We consider 9 point defects in crystals that contain zirconium. Their defect formation energy and density of states near the Fermi level were calculated with Quantum ESPRESSO 7.5 at the LDA level and are listed below.

```
crystal,crystal structure,defect,defect formation energy (eV),DOS within 0.4 eV of the Fermi level (states/eV per atom)
Zr2Zn,I4/mmm,"N interstitial, cell of 28 atoms",-3.617,0.90
Sc2ZrAs2Se2,Pmmm,"Se-on-As antisite (4-fold site), cell of 28 atoms",-1.426,0.33
ZrAs,rock salt,"Zr vacancy, cell of 31 atoms",2.029,0.44
Zr2Ni,I4/mcm,"Zr-on-Ni antisite, cell of 24 atoms",2.790,1.09
ZrSnTe,P4/nmm,"Te-on-Zr antisite, cell of 24 atoms",3.823,0.32
ZrN,NiAs type,"N vacancy, cell of 35 atoms",4.097,0.29
ZrHfN2,P-3m1,"N vacancy (next to 3 Hf and 3 Zr), cell of 31 atoms",4.321,0.30
ScZr2C3,I4/mmm,"Sc vacancy, cell of 29 atoms",8.590,0.37
ZrHfC2,Pmmn,"Zr vacancy, cell of 31 atoms",9.569,0.26
```

Of the crystals listed, the Zr vacancy in ZrHfC2 has the highest defect formation energy, 9.569 eV, and the N interstitial in Zr2Zn the lowest, -3.617 eV. A tendency can be seen in the table: a higher density of states near the Fermi level mostly comes with a lower defect formation energy. An exception is the Zr-on-Ni antisite in Zr2Ni. Its density of states near the Fermi level of 1.09 states/eV per atom exceeds the 0.33 states/eV per atom of the Se-on-As antisite in Sc2ZrAs2Se2, but its defect formation energy, 2.790 eV, is higher than that of the Se-on-As antisite in Sc2ZrAs2Se2, -1.426 eV.

Only neutral defects are treated, and the exchange of atoms is taken with respect to the pure elements.